Crystals that contain cadmium compared by volume per atom and density

UPET 0.3.1 calculations at the PET-OMAD-S level gave the volume per atom and density of 15 crystals that contain cadmium shown in the table. Values of the mean atomic mass follow from the composition and were not obtained from the calculations.

| crystal | volume per atom (Å³) | mean atomic mass (u) | density (g/cm³) |
|---|---|---|---|
| Cd3HgS4 (Cm) | 24.885 | 83.3 | 5.56 |
| ZnCd2Te3 (Imm2) | 32.034 | 112.2 | 5.81 |
| GaCdPt (half-Heusler) | 19.425 | 125.7 | 10.75 |
| Cd3SbP (Pmm2) | 26.153 | 98.0 | 6.22 |
| ScInCdO4 (R3m) | 13.713 | 48.0 | 5.82 |
| CdSb2 (Pna2_1) | 35.122 | 118.6 | 5.61 |
| HgCdTe2 (Pmc2_1) | 34.415 | 142.1 | 6.85 |
| CdPb2H6 (I4/mmm) | 12.242 | 59.2 | 8.03 |
| AlCdAsSe (R3m) | 25.117 | 73.3 | 4.85 |
| CdPbTe2 (Cm) | 29.967 | 143.7 | 7.96 |
| CaCdPb (P-62m) | 26.934 | 119.9 | 7.39 |
| Cd3AsP (P-6m2) | 25.002 | 88.6 | 5.89 |
| CdCu2SiTe4 (I-42m) | 27.466 | 97.2 | 5.88 |
| CdCu2SnTeSe3 (Cm) | 25.285 | 90.3 | 5.93 |
| CdHg4Te4Se (R3m) | 33.387 | 150.4 | 7.48 |

With 35.122 Å³, CdSb2 has the largest volume per atom in the table, while CdPb2H6 has the smallest, 12.242 Å³. There is a tendency for the mean atomic mass to be higher in crystals whose volume per atom is larger.

The trend is broken by CdCu2SiTe4 and GaCdPt. With 27.466 Å³, CdCu2SiTe4 has a larger volume per atom than GaCdPt with 19.425 Å³, but the mean atomic mass of CdCu2SiTe4 (97.2 u) is lower than that of GaCdPt (125.7 u). CdSb2 and CdPbTe2 form another exception. Although CdSb2 has a larger volume per atom than CdPbTe2 (35.122 Å³ and 29.967 Å³), the mean atomic mass of CdSb2 (118.6 u) is lower than that of CdPbTe2 (143.7 u).